Table of formation energy and Young's modulus for crystals of space group I-4m2 that contain silicon

Listed here are the formation energy and Young's modulus of 18 crystals of space group I-4m2 that contain silicon, each value calculated with SevenNet-0 in SevenNet.

```
crystal     formation energy (eV/atom)  Young's modulus (GPa)
ZrNiRuSi2                      -0.8090                    117
Hf2SiSnO8                      -2.7832                    167
Zr2SiSnO8                      -2.6807                    162
ZrPtRuSi2                      -0.8831                     51
LaTaSi2O8                      -2.8685                    163
LaNbSi2O8                      -2.7773                    146
ZrVRuSi2                       -0.7158                     82
LuMnCoSi2                      -0.7319                    143
HfNiIrSi2                      -0.8160                    103
Ti2SiGeO8                      -2.5001                    178
SiGe                            0.2943                     77
HfCoPtSi2                      -0.7880                    106
LaMnCoSi2                      -0.6554                    105
ZrCoNiSi2                      -0.8193                    134
ZrCoRuSi2                      -0.8017                    135
YTaSiGeO8                      -2.6531                    182
LuTaSiGeO8                     -2.6957                    207
NiPtSi                         -0.6076                     79
```

Of the crystals listed, SiGe has the highest formation energy (0.2943 eV/atom) and LaTaSi2O8 the lowest formation energy (-2.8685 eV/atom). As a rule, the formation energy falls as the Young's modulus rises in this table, though not in every case. I note LuMnCoSi2 and ZrPtRuSi2 as one departure from the rule. The Young's modulus of LuMnCoSi2 (143 GPa) is higher than that of ZrPtRuSi2 (51 GPa), and still its formation energy, -0.7319 eV/atom, is higher than -0.8831 eV/atom. Ti2SiGeO8 and LaNbSi2O8 also go against the tendency: Ti2SiGeO8 has the higher Young's modulus (178 GPa against 146 GPa), yet its formation energy is higher than that of LaNbSi2O8 (-2.5001 eV/atom against -2.7773 eV/atom). I split the table into the 7 crystals that contain oxygen and the others. The mean formation energy is -2.7084 eV/atom for the first group and -0.6667 eV/atom for the second. Not all of the crystals here are known to be makeable, and calculations of this kind do not decide it. Some exist only on paper.